This table collects 11 crystals of three elements together with their Young's modulus, maximum zone-centre phonon frequency without LO shift and elastic constant C11. The values come from calculations with PBE, run in Quantum ESPRESSO.

```
crystal     structure  Young's modulus (GPa)  max. phonon at Γ, no LO shift (cm⁻¹)  C11 (GPa)
Sc4InN5          I4/m                    317                                532.64        341
ScAl5N6            R3                    244                                727.71        326
Ti2BrN          P-6m2                    212                                397.28        274
HfPtSi   half-Heusler                    171                                250.56        225
Ge2PbS3         P-3m1                     99                                243.26        107
AlInP2            R3m                     97                                409.11        127
KYF4             R-3m                     67                                434.37         97
SiGeO4            I-4                     57                                979.81         71
Ca3PI3          Pm-3m                     49                                186.03         71
LaIO           P4/nmm                     25                                462.05         87
CsRbH2         P4/mmm                     18                                541.16         20
```

The highest maximum zone-centre phonon frequency without LO shift belongs to SiGeO4 (979.81 cm⁻¹), and the lowest to Ca3PI3 (186.03 cm⁻¹). Knowing the elastic constant C11 of a crystal here does not tell you much about its maximum zone-centre phonon frequency without LO shift.